The table below lists 8 films that contain sulfur with their ionisation energy, band gap and electron affinity. All values were calculated with AM05 in SIESTA 5.4.2. The crystal structures had been relaxed with r2SCAN before these calculations.

| crystal | crystal structure | film | ionisation energy (eV) | band gap (eV) | electron affinity (eV) |
|---|---|---|---|---|---|
| SrS(001) | rock salt | 12.0 Å | 4.180 | 2.574 | 1.61 |
| CdPbTeS(11-20) | R3m | 8.4 Å | 4.828 | 1.242 | 3.59 |
| Cd4TeS3(11-20) | R-3m | 3.9 Å | 5.166 | 1.271 | 3.89 |
| Cd5SeS4(11-20) | R3m | 4.2 Å | 5.817 | 2.388 | 3.43 |
| Zn2Cd3Se2S3(11-20) | R3m | 4.0 Å | 5.999 | 2.576 | 3.42 |
| Zn3SO2(110) | Cmc2_1 | 5.1 Å | 6.167 | 2.254 | 3.91 |
| AlGaS3(001) | C2/m | 20.3 Å | 6.246 | 1.521 | 4.72 |
| Lu2S3(0001) | R-3c | 12.0 Å | 6.902 | 2.206 | 4.70 |

The highest ionisation energy in the table belongs to Lu2S3(0001), with 6.902 eV, and the lowest to SrS(001), with 4.180 eV. In most cases, the crystal with the larger electron affinity also has the higher ionisation energy. This does not hold for CdPbTeS(11-20) and Zn2Cd3Se2S3(11-20). The electron affinity of CdPbTeS(11-20) is larger (3.59 eV against 3.42 eV), but its ionisation energy of 4.828 eV is lower than the 5.999 eV of Zn2Cd3Se2S3(11-20).